Using TASK in GPAW, we calculated the effective electron mass and minimum direct gap of 16 crystals of two elements, and the results are collected in the table below. Each structure had first been relaxed with r2SCAN, a separate method from that used for the calculations themselves. Mean atomic masses come straight from the formulae rather than from the calculations.

```
crystal     structure  electron mass (mₑ)  minimum direct gap (eV)  mean atomic mass (u)
Cs3Sb        P6_3/mmc               0.365                      2.2                   130
TlCl        rock salt               0.406                      4.2                   120
InCl        rock salt               0.364                      2.8                    75
InP          wurtzite               0.118                      1.8                    73
K2Te     antifluorite               0.386                      4.8                    69
BSb       zinc blende               0.293                      3.1                    66
K3Sb         P6_3/mmc               0.305                      2.2                    60
CdP2           P2_1/c               0.299                      1.2                    58
K2Se     antifluorite               0.416                      4.8                    52
InF3        ReO3 type               0.466                      7.0                    43
ZnP2           P2_1/c               0.360                      1.3                    42
K2O      antifluorite               0.499                      4.9                    31
NaCl        rock salt               0.445                      8.8                    29
AlP          wurtzite               0.317                      3.8                    29
BP        zinc blende               0.291                      3.6                    21
BP           wurtzite               0.324                      2.8                    21
```

Where the minimum direct gap is larger, the effective electron mass is usually larger as well. The trend is not without exceptions. The minimum direct gap of BP (zinc blende) is larger than that of ZnP2, 3.6 eV compared with 1.3 eV, but the effective electron mass of BP (zinc blende) is smaller: 0.291 mₑ against 0.360 mₑ.